Below are the minimum direct gaps of 10 crystals that contain germanium. They were calculated with VASP 6.6.1, using PBE. Structural relaxation had been done earlier with PBEsol, and those structures were used as input. Unlike the other columns, the mean atomic mass was obtained from the formula alone.

| crystal | structure | mean atomic mass (u) | minimum direct gap (eV) |
|---|---|---|---|
| SiGe3 | C2/m | 61 | 0.645 |
| Ge3N4 | P31c | 39 | 2.291 |
| GeO2 | Pbcn | 35 | 1.870 |
| Al2Ge2O7 | C2/c | 28 | 3.613 |
| Cs2GeI3Cl3 | R3m | 92 | 0.324 |
| ScGe2Sb3Se8 | C222 | 85 | 0.246 |
| TiGeO4 | P-42_1m | 31 | 1.507 |
| ZrGeO4 | I4_1/a | 38 | 4.094 |
| MgGeN2 | R-3m | 31 | 2.912 |
| SiGe5 | Imm2 | 65 | 0.479 |

The calculated minimum direct gap was largest for ZrGeO4 (4.094 eV) and smallest for ScGe2Sb3Se8 (0.246 eV). As a tendency, the mean atomic mass was lower for crystals with a larger minimum direct gap. ZrGeO4 and TiGeO4 did not follow this tendency. ZrGeO4 had the larger minimum direct gap of the two (4.094 eV against 1.507 eV), but its mean atomic mass of 38 u was higher than the 31 u of TiGeO4.